For 12 crystals with the antifluorite structure, the density of states near the Fermi level and Fermi velocity were calculated with WC using Elk. The results are collected in the following table. The atomic positions and cell parameters were fixed at the result of a preceding relaxation with PBEsol. The mean atomic mass listed in the table is not a result of the calculations but follows directly from the chemical formula.

```
crystal	mean atomic mass (u)	DOS within 0.2 eV of the Fermi level (states/eV per atom)	mean Fermi velocity (×10⁵ m/s)
Ga2Pt	111.5	0.383	10.497
Ga2Au	112.1	0.309	11.175
Al2Ni	37.6	0.432	8.928
Al2Ru	51.7	0.404	7.797
Al2Au	83.6	0.303	10.884
Al2Cu	39.2	0.282	11.432
V2Ni	53.5	1.825	2.450
Al2Pt	83.0	0.391	9.928
Fe2Ni	56.8	1.134	2.544
In2Au	142.2	0.342	11.582
Ti2Co	51.6	0.954	2.807
In2Pt	141.6	0.379	11.314
```

- A higher Fermi velocity mostly goes together with a lower density of states near the Fermi level in this table.
- One departure from the trend concerns In2Au and Al2Au. With a Fermi velocity of 11.582 ×10⁵ m/s, In2Au lies above Al2Au at 10.884 ×10⁵ m/s, but its density of states near the Fermi level, 0.342 states/eV per atom, is higher than that of Al2Au, 0.303 states/eV per atom.
- Descending one group of the periodic table gives the series Al2Pt 9.928 ×10⁵ m/s, Ga2Pt 10.497 ×10⁵ m/s, In2Pt 11.314 ×10⁵ m/s. The Fermi velocity increases steadily along it.